The table below lists the lattice parameter c and shear modulus of 6 crystals of space group C2, all calculated with r2SCAN in GPAW.

```
crystal      c (Å)  shear modulus (GPa)
Al3GaOs2      4.99                  123
Al3GaRu2      4.97                  111
Cd2Ge2AsP3    5.83                   37
Li2Ga2TeS3    5.90                   21
Li2Ga2TeSe3   6.07                   18
Cs2AlGaS4     5.86                    8
```

As a loose trend, the shear modulus is lower in those crystals whose lattice parameter c is larger. One pair that breaks the pattern is Al3GaOs2 and Al3GaRu2. Although Al3GaOs2 has a larger lattice parameter c (4.99 Å, compared with 4.97 Å for Al3GaRu2), its shear modulus is higher (123 GPa, compared with 111 GPa). If the table is split in two, the 3 crystals that contain aluminium average 81 GPa in shear modulus, while the remaining ones average 25 GPa.